Exercise on crystals that contain nitrogen: band gaps

For this exercise we calculated the band gaps of 10 crystals that contain nitrogen with PBEsol, using FLEUR, and collected the results in the table. Each crystal structure was first relaxed with PBE, and the calculations started from these geometries. Unlike the other values, the mean atomic mass needs no calculation beyond the formula.

```
crystal,structure,mean atomic mass (u),band gap (eV)
AlN,P6_3/mmc,20.5,3.14
YSc2Al2N5,R3m,30.3,0.29
InAlN2,R-3m,42.5,1.67
Ca3In2N4,C2/c,45.1,0.79
KLiHfN2,P-4m2,50.5,1.69
NbMoN2,P-6m2,54.2,0.00
Hf2TiVN4,P2/m,64.0,0.00
HfMo3N4,P2/m,65.3,0.00
AlIn2As2N,I-4m2,70.1,0.00
In3As2N,I-4m2,84.7,0.00
```

Crystals with a higher mean atomic mass mostly have a smaller band gap, although this is a tendency rather than a strict rule. KLiHfN2 and YSc2Al2N5 go against this. The mean atomic mass is higher for KLiHfN2 (50.5 u) than for YSc2Al2N5 (30.3 u), whereas the band gap of KLiHfN2, 1.69 eV, is larger than that of YSc2Al2N5, 0.29 eV.